The table below holds the Poisson's ratio, Debye temperature and shear modulus of 12 crystals that contain iron, obtained from PET-OMat-S calculations performed in UPET.

| crystal | Poisson's ratio | elastic Debye temperature (K) | shear modulus (GPa) |
|---|---|---|---|
| YFeNiSi2 (I-4m2) | 0.2341 | 532 | 91.2 |
| AlFeBi2O6 (R-3) | 0.2506 | 429 | 73.1 |
| FeNiPdRh (Pmmm) | 0.2761 | 401 | 83.3 |
| CrFe3 (P-6m2) | 0.2774 | 502 | 95.1 |
| FeCoNi2 (Pmma) | 0.2793 | 486 | 93.2 |
| MnFe3Co2 (P-3m1) | 0.3069 | 489 | 90.8 |
| FeNi2Pt (R3m) | 0.3082 | 380 | 85.7 |
| Mn3Fe3Ge2 (Pmmn) | 0.3104 | 471 | 87.6 |
| Mn3Ga2Fe3 (C2/m) | 0.3106 | 400 | 61.5 |
| Fe5Co3Ni2 (P4/mmm) | 0.3260 | 409 | 63.5 |
| Fe2Co5Ni (P4/mmm) | 0.3393 | 391 | 59.3 |
| Fe5Ni3 (C2) | 0.3479 | 378 | 53.5 |

Among these crystals, the Poisson's ratio of Fe5Ni3 is highest, at 0.3479. That of YFeNiSi2 is lowest, at 0.2341. Crystals with a higher Debye temperature tend to have a lower Poisson's ratio. MnFe3Co2 departs from this trend: its Debye temperature of 489 K exceeds the 429 K of AlFeBi2O6, yet its Poisson's ratio of 0.3069 is higher than the 0.2506 of AlFeBi2O6.